# The maximum zone-centre phonon frequency without LO shift, elastic constant C33, Young's modulus and transverse speed of sound of crystals of four elements from calculations

In this section we compare 12 crystals of four elements. With PBEsol in the unnamed plane-wave code, we calculate their maximum zone-centre phonon frequency without LO shift, elastic constant C33, Young's modulus and transverse speed of sound, which the table lists.

```
crystal     structure  max. phonon at Γ, no LO shift (cm⁻¹)  C33 (GPa)  Young's modulus (GPa)  transverse speed of sound (km/s)
Li4Ag2PbBi        R3m                                 315.4      100.1                  51.16                             1.625
AlGaIn2Se6         R3                                 269.3      106.9                  58.99                             1.941
Al4GeSb2Se      I-42m                                 351.0       83.5                  75.26                             2.730
Al3CuP2S2       P-4m2                                 476.6      119.9                 102.95                             3.674
Li5HfAs2N      P4/mmm                                 613.5      224.4                 120.36                             3.240
RuMoSiC          P3m1                                 589.7      361.8                 210.54                             3.045
Ti4InSnC2       P-6m2                                 639.3      271.0                 252.88                             4.052
TaMoCO           P3m1                                 675.4      512.7                 272.42                             2.939
NbRuMoC         P-6m2                                 670.2      495.4                 314.68                             3.537
TiAlWC         P6_3mc                                 704.5      333.1                 325.25                             3.964
BeAl2SiN4       I-42m                                 799.5      336.6                 336.59                             6.491
ZrHf2VN4         P3m1                                 658.4      555.5                 366.66                             3.658
```

The highest maximum zone-centre phonon frequency without LO shift we find is that of BeAl2SiN4, 799.5 cm⁻¹, and the lowest maximum zone-centre phonon frequency without LO shift is that of AlGaIn2Se6, 269.3 cm⁻¹. As a rule, the table shows a higher maximum zone-centre phonon frequency without LO shift for crystals whose Young's modulus is higher. ZrHf2VN4 does not follow this trend. Its Young's modulus is higher than that of TaMoCO (366.66 GPa against 272.42 GPa), but its maximum zone-centre phonon frequency without LO shift is lower (658.4 cm⁻¹ against 675.4 cm⁻¹). The mean maximum zone-centre phonon frequency without LO shift is 690.5 cm⁻¹ for the 3 crystals that contain nitrogen, compared with 521.3 cm⁻¹ for the rest of the table.